## Table of band gap and effective hole mass for crystals that contain zirconium

We calculate the band gap and effective hole mass of 11 crystals that contain zirconium with r2SCAN, using VASP 6.6.1, and collect the results below. The crystal structures come from an earlier relaxation with PBE+D3(BJ). The mean atomic mass does not come from the calculations. It follows directly from the formula.

```
crystal             mean atomic mass (u)  band gap (eV)  hole mass (mₑ)
Zr2BrN2Cl (R3m)                       54            1.9            0.99
ZrNCl (R-3m)                          47            2.1            0.95
ZrTiN2Cl2 (P2/m)                      40            1.3            0.89
ZrPtSe2S2 (Pm)                        85            0.5            0.70
ZrPtS4 (P2/m)                         69            0.8            0.54
ZrPtSe2S2 (P2/m)                      85            0.5            0.48
Zr2SeS3 (P3m1)                        60            0.8            0.33
ZrHf2Se3S3 (Cm)                       87            0.8            0.29
Zr4HfSe5S5 (P3m1)                     73            0.4            0.29
Zr2Hf2Se5S3 (P3m1)                    86            0.4            0.28
Zr4Se3S5 (P3m1)                       64            0.3            0.28
```

A larger effective hole mass usually goes with a larger band gap in this set. Compare ZrPtSe2S2 (Pm) and Zr2SeS3. The effective hole mass of ZrPtSe2S2 (Pm) is larger, 0.70 mₑ against 0.33 mₑ, yet its band gap of 0.5 eV is smaller than the 0.8 eV of Zr2SeS3. We see a further exception in ZrPtSe2S2 (P2/m) versus ZrHf2Se3S3. The effective hole mass of ZrPtSe2S2 (P2/m) is larger (0.48 mₑ against 0.29 mₑ for ZrHf2Se3S3), and still the band gap of ZrPtSe2S2 (P2/m) is smaller, at 0.5 eV against 0.8 eV. Splitting the table, the 8 crystals that contain sulfur give a mean effective hole mass of 0.40 mₑ, the remaining ones 0.94 mₑ.